Table of distance to the site's neighbours and change in volume per atom for point defects in crystals that contain tantalum

Listed below are 14 point defects in crystals that contain tantalum and their distance to the site's neighbours and change in volume per atom, each computed in UPET with PET-MAD-S 1.6.

```
crystal	crystal structure	defect	mean distance to neighbours (Å)	change in volume (%)
TaVN2	P-6	11.1% Nb	2.1708	0.02
TaMoN2	P-3m1	5.56% C	2.1922	0.47
ZrTa2WC4	Cmmm	Mo-doped, cell of 32 atoms	2.2181	0.01
TaNb2C3	P-3m1	Mo-doped, cell of 24 atoms	2.2290	-0.88
ZrHf2Ta3N6	P3m1	16.7% Nb	2.2304	0.08
TaNbC2	Cm	Zr-doped, cell of 24 atoms	2.2989	0.95
HfTaNbC3	Imm2	6.67% N	2.2998	-0.12
TaSiAs	P4/nmm	Ge-doped, +1% biaxial strain in the (001) plane, cell of 24 atoms	2.6024	0.28
TaNbAsP	Imm2	Ge-doped, cell of 36 atoms	2.6122	0.04
TaWSi4	C2/m	25% Nb	2.6616	1.01
TiTaSi4	F222	16.7% Nb	2.6858	0.15
ScTaNb2Re2	Imm2	12.5% Zr	2.7245	0.88
Ti2TaNbRu4	P4/mmm	12.5% Hf	2.7573	1.02
Ta3Al5	Pmmm	16.7% Zr, +1.2% biaxial strain in the (010) plane	2.8995	1.15
```

The distances to the site's neighbours range from 2.1708 Å for TaVN2 with 11.1% Nb to 2.8995 Å for Ta3Al5 with 16.7% Zr. A broad positive relation between distance to the site's neighbours and change in volume per atom is observed: a larger distance to the site's neighbours mostly goes with a larger change in volume per atom. This does not hold for HfTaNbC3 with 6.67% N compared with TaMoN2 with 5.56% C. With a larger distance to the site's neighbours, 2.2998 Å versus 2.1922 Å, HfTaNbC3 with 6.67% N nonetheless has a smaller change in volume per atom, -0.12 % versus 0.47 %. The 3 crystals that contain nitrogen have a mean distance to the site's neighbours of 2.1978 Å, against 2.5445 Å for the rest. Mo-doped ZrTa2WC4 and Mo-doped TaNb2C3 have nearly the same distance to the site's neighbours (2.2181 Å and 2.2290 Å) but clearly different changes in volume per atom (0.01 % and -0.88 %).